Worked example: band gap, volume per atom and density of crystals of space group P4/mmm that contain fluorine

The table lists the band gap, volume per atom and density of 7 crystals of space group P4/mmm that contain fluorine. All values were calculated with optB88-vdW in CP2K 2026.2.

```
crystal   band gap (eV)  volume per atom (Å³)  density (g/cm³)
Na2ClF              5.3                18.244              2.3
CsLiF2              3.9                22.081              3.3
LiAgF2              0.4                13.508              4.7
NaCuF2              0.0                12.301              4.2
CuAgF2              0.0                13.981              6.2
NaNb4O5F            0.0                13.075              5.7
KCuF2               0.0                15.396              3.8
```

- There is a trend. A higher density tends to go with a smaller band gap.
- The trend fails for LiAgF2 and KCuF2. Their density values are 4.7 g/cm³ and 3.8 g/cm³. Their band gap values are 0.4 eV and 0.0 eV. The band gap of LiAgF2 is larger, although its density is higher.
- Of all the crystals, CuAgF2 has the highest density. It is 6.2 g/cm³. At the other end stands Na2ClF, with 2.3 g/cm³.